## Calculated volume per atom and band gap of crystals that contain scandium

Calculations with PBE in Quantum ESPRESSO yielded the volume per atom and band gap of 11 crystals that contain scandium, which are listed below.

| crystal | volume per atom (Å³) | band gap (eV) |
|---|---|---|
| Sc2FeCoRh2 (C2/m) | 15.35 | 0.00 |
| MgScB4 (Immm) | 9.86 | 0.00 |
| Sc2FeNiO6 (R3) | 10.73 | 0.00 |
| ScMn3Fe3Sn6 (P6mm) | 17.43 | 0.00 |
| Y2Sc3AlN6 (Cm) | 12.20 | 0.32 |
| Sc3InN4 (Pm-3m) | 11.89 | 0.48 |
| YSc3In4O12 (R3) | 12.91 | 2.70 |
| ScTa2AlO8 (Imm2) | 11.29 | 2.83 |
| Sc4Zr2TiO12 (R-3) | 11.75 | 3.07 |
| Cs2ScAgCl6 (Fm-3m) | 29.70 | 3.30 |
| ScAl3N4 (Pm) | 11.57 | 3.48 |

The volume per atom ranges from 9.86 Å³ for MgScB4 to 29.70 Å³ for Cs2ScAgCl6. We find no systematic dependence of the volume per atom on the band gap among these crystals.

PBE usually gives volumes slightly larger than measured, and hence densities that are slightly too low.